## Point defects in crystals that contain germanium: change in volume per atom, density of states near the Fermi level and distance to the site's neighbours

We calculated the change in volume per atom, density of states near the Fermi level and distance to the site's neighbours of 8 point defects in crystals that contain germanium with GFN1-xTB, using tblite. The values are collected below.

```
crystal   crystal structure                                                              defect  change in volume (%)  DOS within 0.4 eV of the Fermi level (states/eV per atom)  mean distance to neighbours (Å)
Si3Ge4Sn               P3m1                                          Sb-doped, cell of 32 atoms                   0.0                                                       0.16                           2.6432
Ge                    Pm-3m                                          Si-doped, cell of 32 atoms                  -0.5                                                       0.49                           2.6292
Ge7Sn                  Pmm2                                          Ga-doped, cell of 32 atoms                  -0.3                                                       0.13                           2.5402
SiGe4C                 P3m1                                          Ga-doped, cell of 24 atoms                   0.7                                                       0.19                           2.4660
Si4GeC                 P3m1  As-doped, −2% biaxial strain in the (0001) plane, cell of 24 atoms                  -0.5                                                       0.23                           2.3643
Si4Ge3C               P-43m                                                              25% Al                   3.0                                                       0.39                           2.2637
Si2Ge7Sn                R3m                                           B-doped, cell of 30 atoms                  -3.3                                                       0.14                           2.2318
Si6GeC5                  Cm                                                            16.7% Ga                   2.4                                                       0.07                           2.1035
```

We see no clear link between the change in volume per atom and the distance to the site's neighbours among these crystals. The mean change in volume per atom is 1.4 % for the 4 crystals that contain carbon and -1.0 % for all others. Si4Ge3C with 25% Al has the largest change in volume per atom, at 3.0 %. B-doped Si2Ge7Sn has the smallest, at -3.3 %.